**Table of net spin moment per atom and formation energy for crystals of space group Fm-3m**

Here we report calculated net spin moment per atom and formation energy for 10 crystals of space group Fm-3m. All values come from PBE+U calculations run in VASP.

| crystal | net moment per atom (μB) | formation energy (eV/atom) |
|---|---|---|
| CrIn6Sn2O9 | 0.2 | -1.450 |
| Ba2MnMoO6 | 0.0 | -2.690 |
| Ba2MnCrO6 | 0.1 | -2.448 |
| Cs2LiGdCl6 | 0.7 | -2.518 |
| Rb2KFeF6 | 0.5 | -2.956 |
| NbFePb2O6 | 0.0 | -2.084 |
| NaCrIn2F6 | 0.3 | -2.614 |
| ZnFe6O8 | 1.5 | -1.386 |
| Ba2MnWO6 | 0.0 | -2.787 |
| Rb2MnCuF6 | 0.4 | -2.689 |

The net spin moment per atom and the formation energy vary largely independently of each other across the table.